## Results for crystals of space group Fm-3m: volume per atom and density

The following table contains calculated values of the volume per atom and density for 11 crystals of space group Fm-3m. The calculations were performed in VASP 6.6.1 with PBE. It should be kept in mind that the mean atomic mass follows from the composition and was not calculated.

| crystal | volume per atom (Å³) | density (g/cm³) | mean atomic mass (u) |
|---|---|---|---|
| InRu3 | 15.5 | 11.18 | 105 |
| Cu | 14.4 | 7.31 | 64 |
| Sc3Cu | 20.7 | 3.98 | 50 |
| Y3V | 26.3 | 5.02 | 79 |
| ZrTlF6 | 21.9 | 3.89 | 51 |
| CsSm3 | 39.6 | 6.13 | 146 |
| Zn2CdH6 | 8.7 | 5.29 | 28 |
| Ca7CuF16 | 13.6 | 3.30 | 27 |
| YTl2OsC6N6 | 21.4 | 4.09 | 53 |
| Ga2PtF6 | 13.8 | 6.00 | 50 |
| Nb3C | 14.8 | 8.13 | 73 |

In general, crystals with a larger volume per atom also have a higher mean atomic mass, although the relation is not strict. The tendency is not followed by Sc3Cu and Cu. Here Sc3Cu has the larger volume per atom, 20.7 Å³ compared with 14.4 Å³, while its mean atomic mass of 50 u is lower than the value of 64 u for Cu. At 39.6 Å³, the volume per atom of CsSm3 is the largest in this set. That of Zn2CdH6, at 8.7 Å³, is the smallest.